**Computed band gap and effective electron mass of crystals of space group I4/mcm**

This table holds calculated band gap and effective electron mass for 7 crystals of space group I4/mcm. The calculations used PBE and were run in CP2K. I took the structures from an earlier relaxation with PBEsol. The mean atomic mass column is derived from the formulas, not from the calculations.

| crystal | band gap (eV) | mean atomic mass (u) | electron mass (mₑ) |
|---|---|---|---|
| CaMnF4 | 2.759 | 29 | 0.967 |
| CaCuF4 | 2.650 | 30 | 3.114 |
| CaPdF4 | 0.905 | 37 | 1.652 |
| Cs3ZnCl5 | 4.486 | 71 | 0.428 |
| NaAlTe2 | 1.256 | 76 | 0.279 |
| NaScTe2 | 0.690 | 81 | 0.615 |
| NaInTe2 | 0.572 | 98 | 0.211 |

Where the mean atomic mass is higher, the effective electron mass is mostly smaller. The tendency does not hold for CaCuF4 and CaMnF4. With 30 u against 29 u, CaCuF4 has the higher mean atomic mass, but its effective electron mass, 3.114 mₑ, is larger than that of CaMnF4, 0.967 mₑ. I split the table into the 3 crystals that contain calcium and the others. The mean effective electron mass is 1.911 mₑ in the first group and 0.383 mₑ in the second. The largest effective electron mass in the table belongs to CaCuF4 (3.114 mₑ), the smallest to NaInTe2 (0.211 mₑ).